Calculated values of density and mean nearest-neighbour distance follow for 15 crystals that contain gallium. Method: SevenNet-l3i5. Program: SevenNet. Mean atomic mass comes from the chemical formula, not from the calculations.

\begin{tabular}{lrrrr}
\hline
crystal & structure & density (g/cm³) & mean atomic mass (u) & mean nearest-neighbour distance (Å) \\
\hline
Al10GaInN12 & C2/m & 4.81 & 26 & 2.002 \\
Sc3GaN4 & Pmm2 & 4.16 & 33 & 2.073 \\
Ga2In3Sb3As2 & R3m & 5.28 & 100 & 2.704 \\
Ga4CO4 & Cmc2\_1 & 4.62 & 39 & 1.900 \\
Ga4InSb5 & Cm & 5.38 & 100 & 2.699 \\
Al3GaAs2P2 & Pmm2 & 3.41 & 45 & 2.408 \\
Y2VGaO7 & Cm & 4.15 & 37 & 1.872 \\
Al3GaO6 & R3 & 4.52 & 25 & 1.887 \\
Al2GaInN4 & I-4 & 5.07 & 37 & 1.948 \\
GaCuHg2S4 & I-42m & 6.02 & 83 & 2.400 \\
LiGaSeS & I2\_12\_12\_1 & 3.51 & 47 & 2.384 \\
Mn3GaCo3Pb & P4mm & 9.68 & 77 & 2.487 \\
GaNi2Bi & Pmn2\_1 & 10.21 & 99 & 2.531 \\
AlGaN2O8 & C2 & 3.10 & 21 & 1.451 \\
NbGaO4 & P2/c & 5.66 & 38 & 1.946 \\
\hline
\end{tabular}

The mean nearest-neighbour distance of Ga2In3Sb3As2 is the largest in the set (2.704 Å). The mean nearest-neighbour distance of AlGaN2O8 is the smallest (1.451 Å). In most cases, a higher mean atomic mass goes with a larger mean nearest-neighbour distance. Ga4CO4 and Sc3GaN4 do not fit. With 39 u against 33 u, Ga4CO4 has the higher mean atomic mass. Its mean nearest-neighbour distance, 1.900 Å, is nonetheless smaller than that of Sc3GaN4, 2.073 Å.